The table below lists the density of states near the Fermi level and work function of 12 films with (001) faces, calculated with PBEsol in SIESTA. For the structure relaxation, r2SCAN was used, which is not the method behind the values shown here.

| crystal | crystal structure | film | DOS within 0.2 eV of the Fermi level (states/eV per atom) | work function (eV) |
|---|---|---|---|---|
| LaSi(001) | Pnma | 6.0 Å | 0.882 | 2.047 |
| BaPtGe(001) | P2_13 | 6.7 Å | 0.544 | 2.537 |
| Ti2NbN3(001) | I4/mmm | 19.2 Å | 0.439 | 3.157 |
| W3Mo2(001) | C2/m | 10.0 Å | 0.666 | 3.426 |
| HfTa2Ge6(001) | C222 | 13.7 Å | 0.547 | 4.176 |
| YC2(001) | I4/mmm | 6.1 Å | 0.289 | 4.293 |
| CuAg(001) | P2_1/m | 17.9 Å | 0.273 | 4.330 |
| Pd4Se(001) | P-42_1c | 11.3 Å | 0.675 | 4.691 |
| RhRu(001) | C2/m | 16.5 Å | 1.274 | 4.958 |
| Cu5Pt(001) | P2/m | 12.5 Å | 0.377 | 5.001 |
| Ni3Se4(001) | C2/m | 5.3 Å | 0.814 | 5.319 |
| NbPt8(001) | I4/mmm | 3.9 Å | 1.052 | 5.405 |

The density of states near the Fermi level ranges from 0.273 states/eV per atom for CuAg(001) to 1.274 states/eV per atom for RhRu(001). No clear connection between the work function and the density of states near the Fermi level can be seen in this table. The work function is practically the same for RhRu(001) (4.958 eV) and for Cu5Pt(001) (5.001 eV). Even so, the density of states near the Fermi level of RhRu(001) is 1.274 states/eV per atom and that of Cu5Pt(001) is 0.377 states/eV per atom.